For 11 crystals that contain iron, the formation energy and net spin moment per atom were calculated with PBE. The program used was VASP. The table below shows the results. Only the mean atomic mass does not come from the calculations. It is computed from the formula.

```
crystal,structure,formation energy (eV/atom),mean atomic mass (u),net moment per atom (μB)
La5Al15Fe4Au,I4mm,-0.357,61,0.00
YFe4Ge2Sn4,I-42m,-0.172,85,0.00
ScFe2Ge2,Pbcm,-0.459,60,0.00
CrFe2P,I-4,-0.310,49,0.71
Fe3Ni3P2,C2,-0.396,51,0.80
Fe3CoNi8,P2/m,-0.080,58,1.26
Fe3Co4Ni5,Pmmm,-0.051,58,1.48
Ca2Fe21B6,Fm-3m,-0.075,45,1.51
AlFe3,Cu3Au type,-0.200,49,1.73
Fe8CN,Fm-3m,0.042,47,1.84
MnFe2Co,C2/m,0.046,56,2.06
```

When the crystals are compared by net spin moment per atom, those with a larger net spin moment per atom mostly also have a higher formation energy. Fe3Ni3P2 and YFe4Ge2Sn4 do not follow this tendency. Fe3Ni3P2 has the larger net spin moment per atom (0.80 μB against 0.00 μB), but its formation energy is lower (-0.396 eV/atom against -0.172 eV/atom). Split the table in two groups. The 3 crystals that contain cobalt have a mean net spin moment per atom of 1.60 μB, and all others have a mean of 0.82 μB.